For 19 crystals of two elements I calculated the basal-plane product of resistivity and mean free path, elastic constant C13 and shear modulus with PBEsol, using VASP 6.6.1, and collected the results below.

```json
[
  {"crystal": "RbO2", "structure": "I4/mmm", "basal-plane product of resistivity and mean free path (×10⁻¹⁶ Ω m²)": 22.72, "C13 (GPa)": 4.80, "shear modulus (GPa)": 8},
  {"crystal": "FePd", "structure": "WC type", "basal-plane product of resistivity and mean free path (×10⁻¹⁶ Ω m²)": 7.17, "C13 (GPa)": 123.79, "shear modulus (GPa)": 74},
  {"crystal": "MoGe2", "structure": "I4/mmm", "basal-plane product of resistivity and mean free path (×10⁻¹⁶ Ω m²)": 51.73, "C13 (GPa)": 89.56, "shear modulus (GPa)": 142},
  {"crystal": "NiPd", "structure": "WC type", "basal-plane product of resistivity and mean free path (×10⁻¹⁶ Ω m²)": 5.71, "C13 (GPa)": 152.09, "shear modulus (GPa)": 64},
  {"crystal": "NiIr3", "structure": "P4/mmm", "basal-plane product of resistivity and mean free path (×10⁻¹⁶ Ω m²)": 4.53, "C13 (GPa)": 250.48, "shear modulus (GPa)": 193},
  {"crystal": "Ru3Si2", "structure": "P-3m1", "basal-plane product of resistivity and mean free path (×10⁻¹⁶ Ω m²)": 5.61, "C13 (GPa)": 166.59, "shear modulus (GPa)": 71},
  {"crystal": "MoC", "structure": "WC type", "basal-plane product of resistivity and mean free path (×10⁻¹⁶ Ω m²)": 15.15, "C13 (GPa)": 178.16, "shear modulus (GPa)": 259},
  {"crystal": "InMo3", "structure": "P4/mmm", "basal-plane product of resistivity and mean free path (×10⁻¹⁶ Ω m²)": 13.30, "C13 (GPa)": 150.01, "shear modulus (GPa)": 76},
  {"crystal": "Ti2Ta3", "structure": "I4/mmm", "basal-plane product of resistivity and mean free path (×10⁻¹⁶ Ω m²)": 4.21, "C13 (GPa)": 151.25, "shear modulus (GPa)": 30},
  {"crystal": "Li3Ga2", "structure": "R-3m", "basal-plane product of resistivity and mean free path (×10⁻¹⁶ Ω m²)": 14.16, "C13 (GPa)": 7.05, "shear modulus (GPa)": 36},
  {"crystal": "CrC", "structure": "WC type", "basal-plane product of resistivity and mean free path (×10⁻¹⁶ Ω m²)": 15.02, "C13 (GPa)": 222.41, "shear modulus (GPa)": 264},
  {"crystal": "NbMo2", "structure": "P4/mmm", "basal-plane product of resistivity and mean free path (×10⁻¹⁶ Ω m²)": 7.04, "C13 (GPa)": 153.91, "shear modulus (GPa)": 101},
  {"crystal": "NiRh2", "structure": "P-3m1", "basal-plane product of resistivity and mean free path (×10⁻¹⁶ Ω m²)": 3.99, "C13 (GPa)": 147.66, "shear modulus (GPa)": 141},
  {"crystal": "Pt2Si", "structure": "I4/mmm", "basal-plane product of resistivity and mean free path (×10⁻¹⁶ Ω m²)": 17.38, "C13 (GPa)": 193.79, "shear modulus (GPa)": 69},
  {"crystal": "AgRu3", "structure": "I4/mmm", "basal-plane product of resistivity and mean free path (×10⁻¹⁶ Ω m²)": 4.54, "C13 (GPa)": 211.14, "shear modulus (GPa)": 132},
  {"crystal": "AlNi", "structure": "WC type", "basal-plane product of resistivity and mean free path (×10⁻¹⁶ Ω m²)": 13.94, "C13 (GPa)": 106.05, "shear modulus (GPa)": 77},
  {"crystal": "AlAg", "structure": "NiAs type", "basal-plane product of resistivity and mean free path (×10⁻¹⁶ Ω m²)": 9.38, "C13 (GPa)": 69.79, "shear modulus (GPa)": 31},
  {"crystal": "LiCu2", "structure": "P6/mmm", "basal-plane product of resistivity and mean free path (×10⁻¹⁶ Ω m²)": 9.06, "C13 (GPa)": 25.29, "shear modulus (GPa)": 23},
  {"crystal": "AlCu", "structure": "NiAs type", "basal-plane product of resistivity and mean free path (×10⁻¹⁶ Ω m²)": 11.98, "C13 (GPa)": 78.60, "shear modulus (GPa)": 54}
]
```

Shear modulus and elastic constant C13 tend to move together here. The crystals with a higher shear modulus mostly show a higher elastic constant C13. Compare MoGe2 and Pt2Si: MoGe2 has a shear modulus of 142 GPa and Pt2Si one of 69 GPa, so MoGe2 has the higher shear modulus. Its elastic constant C13 is lower, though: 89.56 GPa for MoGe2, 193.79 GPa for Pt2Si. The highest elastic constant C13 belongs to NiIr3 (250.48 GPa), the lowest to RbO2 (4.80 GPa).